# Crystals that contain tellurium, elastic constant C44 and elastic constant C11

The table below holds the elastic constant C44 and elastic constant C11 for 8 crystals that contain tellurium. All values are computed with PBEsol in Quantum ESPRESSO 7.5.

| crystal | C44 (GPa) | C11 (GPa) |
|---|---|---|
| Cd2HgTeS2 (P3m1) | 12 | 75.68 |
| BeTe (wurtzite) | 34 | 120.64 |
| Sn3Te2S (P-3m1) | 51 | 91.17 |
| Sr2CaTe3 (P-3m1) | 31 | 65.86 |
| Rb2Te (antifluorite) | 5 | 21.11 |
| HgCdTe2 (P3m1) | 11 | 60.50 |
| ZnCdTe2 (R3m) | 16 | 71.46 |
| BeTe (zinc blende) | 51 | 101.58 |

I find the highest elastic constant C11 for BeTe (wurtzite) (120.64 GPa) and the lowest elastic constant C11 for Rb2Te (21.11 GPa). I see a tendency for crystals with a higher elastic constant C44 to have a higher elastic constant C11 too, with some exceptions. Sr2CaTe3 has a higher elastic constant C44 than Cd2HgTeS2 (31 GPa against 12 GPa), yet its elastic constant C11 is lower (65.86 GPa against 75.68 GPa).